**Computed mean nearest-neighbour distance and band gap in crystals that contain selenium**

The table lists 11 crystals that contain selenium with their mean nearest-neighbour distance and band gap, all calculated with PBE+D3(BJ) in SIESTA.

```
crystal     structure  mean nearest-neighbour distance (Å)  band gap (eV)
MgZnSe2         P-4m2                                 2.51           1.95
MgCdSeS          P3m1                                 2.51           1.84
Zn2SeS          P-4m2                                 2.36           1.82
MgZnCd2Se4       Amm2                                 2.55           1.18
MgHgTeSe         Pmm2                                 2.67           0.67
Ga8TeSe6S          Cm                                 2.47           0.65
Cd3TeSeS           Cm                                 2.62           0.60
Cd2HgSeS2        P3m1                                 2.57           0.17
ZnHgTeSe         Pmm2                                 2.60           0.00
CdHgTeSe         P3m1                                 2.72           0.00
Hg4Te3Se        I-42m                                 2.72           0.00
```

As a tendency, the crystals with the larger band gaps are those with the smaller mean nearest-neighbour distances, with some exceptions. One case against the tendency: MgHgTeSe has a band gap of 0.67 eV and Cd2HgSeS2 one of 0.17 eV, but the mean nearest-neighbour distance of MgHgTeSe (2.67 Å) is larger than that of Cd2HgSeS2 (2.57 Å). Some of these crystals exist only on paper. Calculations like these do not show which of them can be made.